**Crystals of space group P4/mmm that contain oxygen: calculated volume per atom and density**

We used SevenNet with SevenNet-0 to calculate the volume per atom and density of 7 crystals of space group P4/mmm that contain oxygen, and the table summarizes what came out. Unlike the other columns, the mean atomic mass comes straight from the chemical formula and was not calculated.

| crystal | volume per atom (Å³) | density (g/cm³) | mean atomic mass (u) |
|---|---|---|---|
| Ba2TaSbO6 | 15.4 | 7.269 | 67.34 |
| Ba4ScTa2SbO12 | 15.0 | 7.029 | 63.50 |
| LaGdV2O6 | 12.2 | 6.741 | 49.40 |
| Pr2VCrO6 | 12.2 | 6.546 | 48.08 |
| La2YAlO6 | 13.7 | 5.944 | 48.97 |
| LiZr2GaO6 | 13.9 | 4.253 | 35.51 |
| CaMgO2 | 12.1 | 3.315 | 24.10 |

The density is highest for Ba2TaSbO6 (7.269 g/cm³) and lowest for CaMgO2 (3.315 g/cm³). On the whole, crystals with a higher mean atomic mass also tend to have a higher density, although the trend is not without exceptions. A counterexample is La2YAlO6, whose mean atomic mass (48.97 u) is higher than that of Pr2VCrO6 (48.08 u) but whose density (5.944 g/cm³) is lower than the value for Pr2VCrO6 (6.546 g/cm³). Density is the mean atomic mass divided by the volume per atom, and this explains why La2YAlO6 is less dense than Pr2VCrO6 despite its heavier atoms: each atom takes up more room, 13.7 Å³ compared with 12.2 Å³.